### Results table: mean nearest-neighbour distance, heat capacity at 300 K and shear modulus of crystals of space group P4/mmm

The table below lists the mean nearest-neighbour distance, heat capacity at 300 K and shear modulus of 8 crystals of space group P4/mmm, calculated with PBEsol in Quantum ESPRESSO 7.5.

| crystal | mean nearest-neighbour distance (Å) | isobaric heat capacity at 300 K (J/(K·mol of atoms)) | shear modulus (GPa) |
|---|---|---|---|
| Al2CuRh | 2.57 | 23 | 73 |
| TiNbC2 | 2.19 | 18 | 211 |
| ZrTiN2 | 2.20 | 20 | 173 |
| ZrHf3N4 | 2.24 | 20 | 170 |
| CsRbF2 | 2.90 | 26 | 12 |
| Ti2CN | 2.12 | 18 | 212 |
| ZnNiAu2 | 2.71 | 25 | 52 |
| ScTiN2 | 2.16 | 19 | 193 |

Crystals with a larger mean nearest-neighbour distance mostly have a lower shear modulus, though not in every case. One exception: TiNbC2 has the larger mean nearest-neighbour distance (2.19 Å against 2.16 Å for ScTiN2), yet its shear modulus (211 GPa) is higher than that of ScTiN2 (193 GPa). Mean nearest-neighbour distance ranges from 2.12 Å for Ti2CN up to 2.90 Å for CsRbF2.